Table of density and density of states near the Fermi level for crystals of space group P4/mmm

This table holds calculated values for 11 crystals of space group P4/mmm. It gives their density and density of states near the Fermi level. r2SCAN+rVV10 in the unnamed plane-wave code was used.

| crystal | density (g/cm³) | DOS within 0.2 eV of the Fermi level (states/eV per atom) |
|---|---|---|
| CdPbS2 | 6.878 | 0.101 |
| GaPd5P | 10.293 | 0.125 |
| ZnPd5Se | 10.405 | 0.259 |
| Al3Cu2Ag | 6.209 | 0.312 |
| GaAu5P | 14.695 | 0.323 |
| NiRuSi4 | 5.462 | 0.341 |
| TaVC2 | 10.496 | 0.479 |
| Hg4Te2SeS | 9.726 | 0.500 |
| Al5Fe3 | 5.161 | 0.536 |
| TaCo2Ir | 16.026 | 0.593 |
| Mn6NiPtN2 | 10.047 | 1.176 |

There is no clear link between the density of states near the Fermi level and the density here. The density of states near the Fermi level ranges from 0.101 states/eV per atom for CdPbS2 to 1.176 states/eV per atom for Mn6NiPtN2.